### Work function, density of states near the Fermi level and surface energy of films with (11-20) faces

For 9 films with (11-20) faces, the work function, density of states near the Fermi level and surface energy given below were obtained from PBE calculations performed with the unnamed plane-wave code.

```
crystal            crystal structure    film  work function (eV)  DOS within 0.2 eV of the Fermi level (states/eV per atom)  surface energy (J/m²)
HfTiSbP(11-20)                P6_3mc   3.7 Å                 4.6                                                        0.7                   1.06
Al2Tl2CoAu(11-20)               R-3m   8.4 Å                 4.3                                                        0.6                   0.82
PtTeSe(11-20)                   P3m1   9.8 Å                 5.0                                                        0.4                   0.74
Ta6C2N(11-20)                   P312  10.8 Å                 3.7                                                        0.6                   3.45
ZrHfCN(11-20)                    R3m   8.2 Å                 3.1                                                        0.3                   3.01
AlAg(11-20)                     R-3m  13.3 Å                 4.3                                                        0.4                   0.81
GaHg2PtPb2(11-20)               R-3m   9.5 Å                 4.1                                                        0.4                   0.41
NbN(11-20)                 NiAs type   9.0 Å                 3.9                                                        0.4                   2.51
TiTaAlC(11-20)                P6_3mc   4.6 Å                 3.8                                                        0.6                   2.62
```

Crystals with a higher surface energy tend to have a smaller work function. One departure from the trend involves HfTiSbP(11-20) and GaHg2PtPb2(11-20): HfTiSbP(11-20) has the higher surface energy of the two (1.06 J/m² versus 0.41 J/m²) but the larger work function (4.6 eV versus 4.1 eV). The mean work function is 3.5 eV for the 3 crystals that contain carbon and 4.4 eV for the rest of the set. Of all entries, PtTeSe(11-20) shows the largest work function, 5.0 eV, and ZrHfCN(11-20) the smallest, 3.1 eV.